The table lists the band gap, volume per atom and maximum zone-centre phonon frequency without LO shift of 8 crystals of space group P-3m1. All values were calculated with r2SCAN+D3(BJ) in the unnamed code.

```
crystal  band gap (eV)  volume per atom (Å³)  max. phonon at Γ, no LO shift (cm⁻¹)
Sc2VN3             0.0                10.134                                 654.0
ZrHf3S8            1.3                22.449                                 336.3
ZrHf2S6            1.2                22.477                                 355.4
ZrPt3S8            1.0                19.942                                 350.3
SnSeS              1.2                24.622                                 333.2
YBr                0.0                30.556                                 226.7
NbSn3S8            0.0                22.575                                 342.2
Sc2InN3            1.4                11.661                                 641.5
```

Of all the crystals, YBr has the largest volume per atom. It is 30.556 Å³. At the other end stands Sc2VN3, with 10.134 Å³. The maximum zone-centre phonon frequency without LO shift and the volume per atom mostly move in opposite ways. A crystal with a higher maximum zone-centre phonon frequency without LO shift usually has a smaller volume per atom. Not every pair follows the trend. Take ZrHf2S6 and ZrHf3S8, with a maximum zone-centre phonon frequency without LO shift of 355.4 cm⁻¹ and 336.3 cm⁻¹. The volume per atom values are 22.477 Å³ and 22.449 Å³. So the volume per atom of ZrHf2S6 is larger, against the trend.